In this experiment the mean nearest-neighbour distance and density of 14 crystals that contain antimony were computed with LDA, and SIESTA was used for all runs. The table collects the results.

\begin{tabular}{lrrr}
\hline
crystal & structure & mean nearest-neighbour distance (Å) & density (g/cm³) \\
\hline
SnBiSbTe4 & R3m & 3.07 & 7.11 \\
BiSbTe3 & R-3m & 3.06 & 7.34 \\
Bi5SbTe7Se2 & P3m1 & 3.05 & 7.77 \\
Li3Sb & P4/mmm & 2.90 & 3.41 \\
ScSbTe2Se & C2/m & 2.83 & 6.01 \\
AuSbAsCl & P3m1 & 2.71 & 8.17 \\
AuSnSb & Pmn2\_1 & 2.71 & 9.63 \\
AlGaInSb3 & Imm2 & 2.68 & 5.28 \\
In3SbAs2 & Imm2 & 2.65 & 5.73 \\
In5Ni3Sn3Sb & Amm2 & 2.64 & 7.98 \\
Bi3SbBr4O4 & I4mm & 2.55 & 8.01 \\
Ga3Sb2As & Imm2 & 2.51 & 5.57 \\
Ba2GaSbO6 & P4/mmm & 2.14 & 7.19 \\
Sb3O7F & Cmmm & 1.99 & 6.06 \\
\hline
\end{tabular}

- The mean nearest-neighbour distance spans from 1.99 Å for Sb3O7F to 3.07 Å for SnBiSbTe4.
- For this set of crystals, knowing the density says little about the mean nearest-neighbour distance.
- ScSbTe2Se and Sb3O7F have nearly the same density, 6.01 g/cm³ and 6.06 g/cm³, but clearly different mean nearest-neighbour distance: 2.83 Å against 1.99 Å.